Table of gap between filled and empty levels and distance to the site's neighbours for rhodium-doped crystals that contain oxygen

Values of gap between filled and empty levels and distance to the site's neighbours are given for 11 rhodium-doped crystals that contain oxygen. All were calculated with r2SCAN in the unnamed code.

| crystal | crystal structure | defect | gap between filled and empty levels (eV) | mean distance to neighbours (Å) |
|---|---|---|---|---|
| SrTiO3 | I4/mcm | Rh-doped, cell of 40 atoms | 1.2 | 2.7438 |
| MgO | rock salt | Rh-doped, cell of 54 atoms | 1.1 | 2.1853 |
| BiFeO3 | R3c | Rh-doped, cell of 40 atoms | 1.5 | 2.1324 |
| Ga2O3 | C2/m | Rh-doped, cell of 30 atoms | 1.8 | 2.0432 |
| TiO2 | P4_2/mnm | Rh-doped, cell of 48 atoms | 0.2 | 1.9850 |
| ZrO2 | P4_2/nmc | Rh-doped, cell of 48 atoms | 0.9 | 1.9834 |
| La2MgCoO6 | R-3 | Rh-doped, cell of 40 atoms | 0.0 | 1.9714 |
| LiNbO3 | R3c | Rh-doped, cell of 40 atoms | 0.0 | 1.9669 |
| GeO2 | P4_2/mnm | Rh-doped, cell of 48 atoms | 0.4 | 1.9561 |
| LiLa2FeO6 | R-3 | Rh-doped, cell of 40 atoms | 0.2 | 1.9391 |
| WO3 | P4/nmm | Rh-doped, cell of 32 atoms | 0.1 | 1.8724 |

Where the distance to the site's neighbours is larger, the gap between filled and empty levels is mostly larger as well. An exception is Rh-doped La2MgCoO6: its distance to the site's neighbours is larger than that of Rh-doped LiLa2FeO6 (1.9714 Å against 1.9391 Å), but its gap between filled and empty levels is smaller (0.0 eV against 0.2 eV).

Distance to the site's neighbours: 2.7438 Å (Rh-doped SrTiO3) against 2.0432 Å (Rh-doped Ga2O3). Gap between filled and empty levels: 1.2 eV (Rh-doped SrTiO3) against 1.8 eV (Rh-doped Ga2O3). Here too the distance to the site's neighbours of Rh-doped SrTiO3 is larger and its gap between filled and empty levels is smaller, contrary to the tendency. For Rh-doped ZrO2 and Rh-doped La2MgCoO6, the distance to the site's neighbours is 1.9834 Å and 1.9714 Å respectively, nearly the same, whereas the gap between filled and empty levels is 0.9 eV and 0.0 eV.